### Results for crystals that contain zinc: band gaps

This table holds band gaps for 9 crystals that contain zinc. The values come from HSE06@PBE calculations run in GPAW 26.7.0. The crystal structures had been relaxed with r2SCAN before these calculations. Unlike the other columns, the mean atomic mass comes from the formula and was not calculated.

```
crystal,structure,mean atomic mass (u),band gap (eV)
MgZnAl2Ga2O8,Imm2,29,5.4
Zn2SiGeN4,P2_1,36,4.2
Mg2Zn5CdO8,Pm,38,2.7
Mg3ZnS4,P4/mmm,33,2.0
MgZnGe2O4,Cm,37,1.9
ZnCd3Te4,Cm,114,1.4
Zn2Cd2TeSe2S,P2,84,1.4
Ba2ZnN2,I4/mmm,74,1.3
Zn2HgTe3,P3m1,119,1.0
```

The band gap and the mean atomic mass tend to move in opposite directions: a larger band gap usually comes with a lower mean atomic mass. ZnCd3Te4 and Ba2ZnN2 go against this. The band gap is 1.4 eV for ZnCd3Te4 and 1.3 eV for Ba2ZnN2, while the mean atomic mass is 114 u for ZnCd3Te4 and 74 u for Ba2ZnN2, so ZnCd3Te4 has the higher mean atomic mass despite its larger band gap. No crystal here exceeds the band gap of MgZnAl2Ga2O8, which is 5.4 eV, and none falls below that of Zn2HgTe3, which is 1.0 eV. Averaged over the 3 crystals that contain tellurium, the band gap is 1.3 eV, against 2.9 eV for the rest.